The values in this table come from PET-OMAD-S calculations in UPET 0.3.1 and cover the density, shear modulus and mean nearest-neighbour distance of 15 crystals of space group Fmm2.

```
crystal        density (g/cm³)  shear modulus (GPa)  mean nearest-neighbour distance (Å)
Mg2Zn2Te3Se               4.61                 16.7                                2.568
Al2GaInSb2As2             4.85                 27.9                                2.544
W3Si4Ge2                 10.75                158.4                                2.603
W4Mo3                    15.61                108.4                                2.718
Al2Ga2SbAs3               4.63                 35.2                                2.481
Zr3HfGa2                  8.37                 51.9                                2.784
Li3PSe2S2                 2.75                  9.3                                2.241
SiGe2Sn2Pb3               6.74                 17.5                                2.680
Ga2In2AsN3                6.38                 53.0                                2.088
TaW2Mo2                  15.48                 94.0                                2.713
CuPd5As2P2                7.71                 20.6                                2.368
Si2Ge2Sn3Pb               5.63                 20.4                                2.558
Al2Ga2Sb3As               4.83                 30.3                                2.544
ZrHf3Ga2                 11.00                 56.1                                2.767
Cu5PdAs2P2                6.54                 19.4                                2.307
```

Li3PSe2S2 marks the lower end of the shear modulus values with 9.3 GPa, and W3Si4Ge2 the upper end with 158.4 GPa. Crystals with a higher shear modulus mostly have a higher density as well. The tendency does not hold between Al2Ga2SbAs3 and SiGe2Sn2Pb3: the shear modulus is 35.2 GPa for Al2Ga2SbAs3 and 17.5 GPa for SiGe2Sn2Pb3, but the density is 4.63 g/cm³ for Al2Ga2SbAs3 and 6.74 g/cm³ for SiGe2Sn2Pb3, so Al2Ga2SbAs3 has the lower density. The 3 crystals that contain tungsten have a mean shear modulus of 120.3 GPa, the others a mean of 29.9 GPa.